### Electron affinity, ionisation energy and minimum direct gap computed for films with (11-20) faces

Below are the electron affinity, ionisation energy and minimum direct gap of 13 films with (11-20) faces. The calculations used LDA as implemented in SIESTA. These calculations start from structures relaxed with r2SCAN.

| crystal | crystal structure | film | electron affinity (eV) | ionisation energy (eV) | minimum direct gap (eV) |
|---|---|---|---|---|---|
| CdHgSeS(11-20) | P3m1 | 6.4 Å | 4.37 | 6.1 | 1.692 |
| MgS2(11-20) | R-3m | 21.9 Å | 4.28 | 5.2 | 1.027 |
| Ge4SnTe4Se(11-20) | R3m | 8.4 Å | 4.25 | 5.0 | 0.903 |
| Si(11-20) | R-3 | 16.4 Å, H-capped | 4.17 | 4.4 | 0.278 |
| AlGa2SbAs2(11-20) | P3m1 | 8.2 Å | 4.09 | 5.0 | 1.290 |
| YH2Cl(11-20) | P6/mmm | 11.4 Å | 3.92 | 4.8 | 0.902 |
| ZnCdTe2(11-20) | P3m1 | 11.0 Å | 3.89 | 5.5 | 1.598 |
| Zn2HgTe3(11-20) | P3m1 | 6.6 Å | 3.85 | 5.4 | 1.535 |
| Ga2In3As3P2(11-20) | R3m | 4.1 Å | 3.73 | 5.4 | 1.911 |
| MgZnCd3Te5(11-20) | R3m | 6.8 Å | 3.71 | 5.5 | 1.767 |
| Al5SbAs3P(11-20) | R3m | 4.0 Å | 3.70 | 5.6 | 1.970 |
| Al2PN(11-20) | P3m1 | 3.5 Å | 3.09 | 5.8 | 2.703 |
| SiGe(11-20) | wurtzite | 5.9 Å, H-capped | 3.00 | 5.2 | 2.539 |

CdHgSeS(11-20) has the largest electron affinity in the table, 4.37 eV, and SiGe(11-20) has the smallest electron affinity, 3.00 eV. Crystals with a larger minimum direct gap mostly have a smaller electron affinity.

The tendency does not hold for CdHgSeS(11-20) and YH2Cl(11-20). Although CdHgSeS(11-20) has a larger minimum direct gap (1.692 eV against 0.902 eV), its electron affinity of 4.37 eV is larger than the 3.92 eV of YH2Cl(11-20). Averaged over the 3 crystals that contain phosphorus, the electron affinity is 3.51 eV. For the rest it is 3.95 eV.